What follows is a table of 12 films that contain nitrogen. For each, the work function and density of states near the Fermi level come from calculations with AM05, carried out in SIESTA. The atomic positions and cell shapes come from an earlier relaxation with PBEsol, a different method from the one used for the values themselves.

| crystal | crystal structure | film | work function (eV) | DOS within 0.2 eV of the Fermi level (states/eV per atom) |
|---|---|---|---|---|
| Zr2NbC2N(10-10) | P-3m1 | 11.2 Å | 3.223 | 0.4 |
| Zr2VCN2(010) | Imm2 | 9.0 Å | 2.677 | 0.4 |
| TiN(001) | rock salt | 10.5 Å | 2.766 | 0.4 |
| HfTi2N3(110) | I4/mmm | 8.7 Å | 2.289 | 0.5 |
| Zr2AsN(110) | – | 8 Å, As at the surface | 3.347 | 0.5 |
| ZrN(110) | rock salt | 8.1 Å | 2.180 | 0.5 |
| Ti2N(100) | I4_1/amd | 6.2 Å | 2.726 | 0.6 |
| TiNbN2(10-10) | P-3m1 | 5.0 Å | 3.620 | 0.6 |
| Zr2AlN(10-10) | P6_3/mmc | 5.6 Å | 3.526 | 0.7 |
| ZrNbN2(11-20) | P-6m2 | 4.6 Å | 3.114 | 0.7 |
| TaNbN(11-20) | P3m1 | 4.6 Å | 3.044 | 0.7 |
| HfTiN(100) | Pmn2_1 | 7.8 Å | 2.605 | 0.8 |

Among these crystals, no consistent link between the density of states near the Fermi level and the work function stands out.